The values in the following table are ionisation energy and minimum direct gap for 14 films with (10-10) faces, all computed with r2SCAN in the unnamed code. The structures used here come from earlier relaxations with PBE.

| crystal | crystal structure | film | ionisation energy (eV) | minimum direct gap (eV) |
|---|---|---|---|---|
| AlGa5N6(10-10) | P31m | 9.6 Å | 6.137 | 2.3 |
| Al5InN6(10-10) | P31m | 4.8 Å | 5.807 | 2.1 |
| CdS(10-10) | wurtzite | 7.3 Å | 6.206 | 2.0 |
| Mg2Zn3SnSe3S3(10-10) | P31m | 12.1 Å | 5.185 | 1.9 |
| Ga5InAs3P3(10-10) | P31m | 6.0 Å | 5.728 | 1.6 |
| MgZn3CdHgO6(10-10) | – | 10 Å, Hg at the surface | 6.264 | 1.6 |
| MgZn3Cd2O6(10-10) | – | 10 Å, Cd at the surface | 5.957 | 1.5 |
| Cd6TeSe2S3(10-10) | P31m | 19.5 Å | 5.869 | 1.4 |
| ZnO(10-10) | – | 14 Å, Zn at the surface | 6.018 | 1.2 |
| Ge(10-10) | R-3 | 6.5 Å, H-capped | 5.013 | 1.1 |
| Ga6Sb3AsP2(10-10) | P31m | 12.5 Å | 4.844 | 0.9 |
| Zn4CdO5(10-10) | – | 14 Å, Cd at the surface | 5.100 | 0.8 |
| HgTe(10-10) | P3_221 | 5.5 Å | 4.536 | 0.6 |
| CdPbTe2(10-10) | R-3m | 3.9 Å | 4.351 | 0.5 |

On the whole, the minimum direct gap rises with the ionisation energy: where the ionisation energy is higher, the minimum direct gap is mostly larger too. For ZnO(10-10) and Mg2Zn3SnSe3S3(10-10) the order is different: ZnO(10-10) has the higher ionisation energy (6.018 eV versus 5.185 eV), while its minimum direct gap (1.2 eV) is smaller than that of Mg2Zn3SnSe3S3(10-10) (1.9 eV). The 3 crystals that contain tellurium have a mean minimum direct gap of 0.8 eV, the others one of 1.5 eV. The largest minimum direct gap in the table belongs to AlGa5N6(10-10) (2.3 eV), the smallest to CdPbTe2(10-10) (0.5 eV).